Calculated elastic constant C12, elastic constant C13, elastic constant C11 and volume per atom of crystals of space group P4/mmm

Below are 11 crystals of space group P4/mmm with their elastic constant C12, elastic constant C13, elastic constant C11 and volume per atom, each calculated with MACE-MPA-0 using MACE.

```
crystal    C12 (GPa)  C13 (GPa)  C11 (GPa)  volume per atom (Å³)
BaCa2PbSe       11.6          5         61                 38.67
TiCdSeO2        90.3         29        326                 15.98
SrMgS2          32.4         29        105                 23.46
Mg2Cd2SO3       65.4         75        193                 14.00
Cu6PbSb         75.6         76        130                 15.10
Mn2InAu         97.9         79         85                 17.10
Ca2TaFeO6       97.2         89        328                 12.60
Ba2HfRuO6      107.4        109        273                 14.21
Ti4NiRh5       193.6        135        164                 14.59
LaV2AgO6       135.9        155        254                 11.90
Hf5WN6         251.4        183        481                 11.44
```

Hf5WN6 shows the highest elastic constant C11 in the table, at 481 GPa, while BaCa2PbSe shows the lowest elastic constant C11, at 61 GPa. The elastic constant C11 and the volume per atom mostly run in opposite directions: a higher elastic constant C11 usually comes with a smaller volume per atom. TiCdSeO2 runs against this trend. Its elastic constant C11 is higher than that of Mg2Cd2SO3 (326 GPa against 193 GPa), yet its volume per atom is larger (15.98 Å³ against 14.00 Å³). These calculations say nothing about whether every crystal listed here can be made, and some are known only on paper.